## Values of degree of spin polarisation near the Fermi level and maximum atomic spin moment for a set of crystals that contain silicon

Each row of the table is one of 9 crystals that contain silicon. The degree of spin polarisation near the Fermi level and maximum atomic spin moment are given for each. The calculations used RPBE and were run in GPAW. Before these calculations, each structure was relaxed with PBE.

```
crystal      structure  degree of spin polarisation (%)  max. spin moment of an atom (μB)
YRu3SiSn         P-6m2                               16                               0.2
Hf2CoNi3Si4       C222                                4                               0.6
Cr3FeSi4            R3                                8                               0.9
VCo2Si         Heusler                               75                               1.1
Co2RuSi        Heusler                               49                               1.5
LaMnSi2           Cmcm                               18                               1.9
CrCo2Si        Heusler                              100                               2.0
Fe2Co4SiPb        R-3m                               27                               2.7
MnCo2Si        Heusler                              100                               2.9
```

The degree of spin polarisation near the Fermi level and the maximum atomic spin moment tend to rise together in this table. A crystal with a higher degree of spin polarisation near the Fermi level will most often have a larger maximum atomic spin moment. A few may break the pattern. The trend does not hold for every pair. Compare VCo2Si with LaMnSi2. The degree of spin polarisation near the Fermi level of VCo2Si is 75 %, that of LaMnSi2 is 18 %. But the maximum atomic spin moment of VCo2Si is smaller, at 1.1 μB against 1.9 μB. Compare two groups. Group one: the 6 crystals that contain cobalt, with a mean degree of spin polarisation near the Fermi level of 59 %. Group two: the rest, with 14 %.